# Young's modulus and basal-plane lattice thermal conductivity at 300 K of crystals of space group R3m

Each row gives the Young's modulus and basal-plane lattice thermal conductivity at 300 K of one of 7 crystals of space group R3m, as calculated with PET-MAD-S 1.6 in UPET.

\begin{tabular}{lrr}
\hline
crystal & Young's modulus (GPa) & basal-plane lattice thermal conductivity at 300 K (W/(m K)) \\
\hline
ScInN2 & 130 & 72 \\
Al4AsP3 & 114 & 72 \\
GaAlP2 & 121 & 57 \\
Al3GaInP5 & 110 & 45 \\
In5SbAsP3 & 68 & 14 \\
Zn5Cd2S7 & 69 & 10 \\
ZnHgSeS & 54 & 2 \\
\hline
\end{tabular}

Of all entries, ScInN2 has the highest Young's modulus, at 130 GPa, and ZnHgSeS the lowest, at 54 GPa. On the whole, sorting by basal-plane lattice thermal conductivity at 300 K also sorts by Young's modulus, with some departures. Compare Al4AsP3 with GaAlP2: basal-plane lattice thermal conductivity at 300 K 72 W/(m K) against 57 W/(m K), Young's modulus 114 GPa against 121 GPa. The basal-plane lattice thermal conductivity at 300 K of Al4AsP3 is higher, yet its Young's modulus is lower.